# Crystals of space group Cm: formation energy, density and volume per atom

For 9 crystals of space group Cm, the table gives the formation energy, density and volume per atom as calculated with PBEsol in VASP. The mean atomic mass is fixed by the formula and needs no calculation.

| crystal | formation energy (eV/atom) | density (g/cm³) | mean atomic mass (u) | volume per atom (Å³) |
|---|---|---|---|---|
| Zr3Hf2TiN6 | -1.9497 | 9.35 | 63.55 | 11.28 |
| VSi5SnC5 | 0.1920 | 4.31 | 30.84 | 11.89 |
| AlGa2InPN3 | -0.3974 | 5.21 | 44.28 | 14.12 |
| Nb3AsP2 | -0.9814 | 7.16 | 69.26 | 16.06 |
| Al2InBAs4 | -0.0777 | 4.60 | 59.91 | 21.62 |
| AlIn6As5N2 | -0.0815 | 5.74 | 79.89 | 23.11 |
| Ga2In2AsP3 | -0.2692 | 4.79 | 67.12 | 23.25 |
| GaIn4Sb2As3 | -0.1371 | 5.63 | 99.73 | 29.42 |
| AlIn2Sb3 | -0.0783 | 5.25 | 103.65 | 32.76 |

The density ranges from 4.31 g/cm³ for VSi5SnC5 to 9.35 g/cm³ for Zr3Hf2TiN6. The formation energy and the density run in opposite directions, with a higher formation energy generally going with a lower density.

Compared with AlGa2InPN3, AlIn6As5N2 has a higher formation energy (-0.0815 eV/atom against -0.3974 eV/atom) but a higher density (5.74 g/cm³ against 5.21 g/cm³), contrary to the trend. The 6 crystals that contain indium have a mean density of 5.20 g/cm³, and the others one of 6.94 g/cm³.